Each of the 8 point defects in crystals that contain aluminium in this table comes with its maximum gap near the Fermi level and maximum atomic spin moment, as calculated with PBEsol in ABINIT 10.8.3.

| crystal | crystal structure | defect | max. gap near the Fermi level (eV) | max. spin moment of an atom (μB) |
|---|---|---|---|---|
| AlInP2 | R3m | P vacancy (next to 3 Al and 1 In), cell of 27 atoms | 0.84 | 0.046 |
| Al5InN6 | Cm | Al vacancy (site 2 of 5), cell of 23 atoms | 1.44 | 0.326 |
| Sc3AlIn3N7 | Cm | Sc vacancy (site 2 of 3), cell of 27 atoms | 1.70 | 0.363 |
| LuAl3O6 | R3 | Ge-doped, cell of 40 atoms | 2.58 | 0.321 |
| Al2O3 | R-3c | Pb-doped, cell of 40 atoms | 2.89 | 0.253 |
| AlGaO3 | R3c | Ge-doped, cell of 40 atoms | 3.26 | 0.293 |
| ScAl2GaO6 | R3 | Ga vacancy, cell of 39 atoms | 4.37 | 0.322 |
| ScAl3O6 | R3 | Al vacancy (site 2 of 3), cell of 39 atoms | 4.77 | 0.303 |

There is no clear trend linking maximum gap near the Fermi level and maximum atomic spin moment among these crystals. Averaged over the 3 crystals that contain indium, the maximum gap near the Fermi level is 1.33 eV. Averaged over all the others, it is 3.57 eV.